Computed gap between filled and empty levels and maximum atomic spin moment for point defects in crystals that contain nitrogen

Collected here are the gap between filled and empty levels and maximum atomic spin moment of 10 point defects in crystals that contain nitrogen. None of the values is taken from experiment, since each was obtained in an r2SCAN calculation with the unnamed plane-wave code. The crystal structures were taken from an earlier relaxation with PBEsol.

<table>
<tr><th>crystal</th><th>crystal structure</th><th>defect</th><th>gap between filled and empty levels (eV)</th><th>max. spin moment of an atom (μB)</th></tr>
<tr><td>Si2GeN4</td><td>Pm</td><td>Ge vacancy (site 2 of 2), cell of 41 atoms</td><td>0.5</td><td>0.7</td></tr>
<tr><td>Al2GaInN4</td><td>Cm</td><td>Ga vacancy (site 1 of 2), cell of 31 atoms</td><td>0.0</td><td>0.5</td></tr>
<tr><td>Ge3Sn3N8</td><td>C2</td><td>N vacancy (site 2 of 4), cell of 27 atoms</td><td>0.1</td><td>0.1</td></tr>
<tr><td>ScAl2N3</td><td>P6_3mc</td><td>Fe-doped, cell of 36 atoms</td><td>1.6</td><td>3.4</td></tr>
<tr><td>AlN</td><td>wurtzite</td><td>4.17% C</td><td>0.9</td><td>0.4</td></tr>
<tr><td>MgGa2GeN4</td><td>I-4</td><td>Mg vacancy, cell of 31 atoms</td><td>0.4</td><td>0.4</td></tr>
<tr><td>ZnSiN2</td><td>R3m</td><td>Zn vacancy, cell of 27 atoms</td><td>0.2</td><td>0.3</td></tr>
<tr><td>Al2GaN3</td><td>P3m1</td><td>Al vacancy (site 1 of 4), cell of 47 atoms</td><td>0.5</td><td>0.6</td></tr>
<tr><td>Lu3InN4</td><td>C2/m</td><td>In vacancy, cell of 31 atoms</td><td>0.0</td><td>0.2</td></tr>
<tr><td>Al2GaIn3N6</td><td>Cm</td><td>C-doped, cell of 48 atoms</td><td>0.0</td><td>0.3</td></tr>
</table>

The gap between filled and empty levels and the maximum atomic spin moment broadly rise together: crystals whose gap between filled and empty levels is larger usually also have a larger maximum atomic spin moment. One pair that departs from this trend is the Zn vacancy in ZnSiN2 and the Ga vacancy in Al2GaInN4. Although the gap between filled and empty levels of the Zn vacancy in ZnSiN2 is larger (0.2 eV compared with 0.0 eV), its maximum atomic spin moment of 0.3 μB is smaller than the 0.5 μB found for the Ga vacancy in Al2GaInN4. For the 3 crystals that contain indium, the mean gap between filled and empty levels is 0.0 eV, and for all other crystals in the table it is 0.6 eV.